## Calculated mean nearest-neighbour distance, band gap and density of crystals that contain oxygen

For 12 crystals that contain oxygen, the table lists the mean nearest-neighbour distance, band gap and density as computed with r2SCAN+rVV10. I ran all calculations in the unnamed code. Some of these crystals exist only on paper, and calculations like mine do not show whether all of them can be made.

| crystal | structure | mean nearest-neighbour distance (Å) | band gap (eV) | density (g/cm³) |
|---|---|---|---|---|
| Hf3SnO8 | I-42m | 2.0279 | 4.44 | 9.7 |
| HfSn3O8 | I-42m | 2.0107 | 2.53 | 8.1 |
| ZrAl2PbO6 | R32 | 1.9679 | 2.40 | 7.2 |
| Zr3O | P6_322 | 2.2674 | 0.00 | 6.7 |
| CdSn3O4 | Amm2 | 2.1632 | 0.00 | 6.6 |
| Zn3Sn5O8 | P4mm | 2.0603 | 1.29 | 5.8 |
| SrZrAl2O6 | R32 | 1.9529 | 3.99 | 5.4 |
| RbKNb2O6 | I4mm | 2.0974 | 1.97 | 5.1 |
| CaZrAl2O6 | R32 | 1.9284 | 4.22 | 4.8 |
| YPO4 | I4_1/amd | 1.6667 | 6.60 | 4.3 |
| ScPO4 | I4_1/amd | 1.6383 | 5.24 | 3.7 |
| Sc3O | P6_322 | 2.2393 | 0.00 | 3.5 |

Zr3O shows the largest mean nearest-neighbour distance in the table, 2.2674 Å, while ScPO4 shows the smallest, 1.6383 Å. Crystals with a larger mean nearest-neighbour distance tend to have a smaller band gap. Compare Hf3SnO8 and ZrAl2PbO6. The mean nearest-neighbour distance of Hf3SnO8 is larger (2.0279 Å against 1.9679 Å), but its band gap is larger (4.44 eV against 2.40 eV), contrary to the tendency.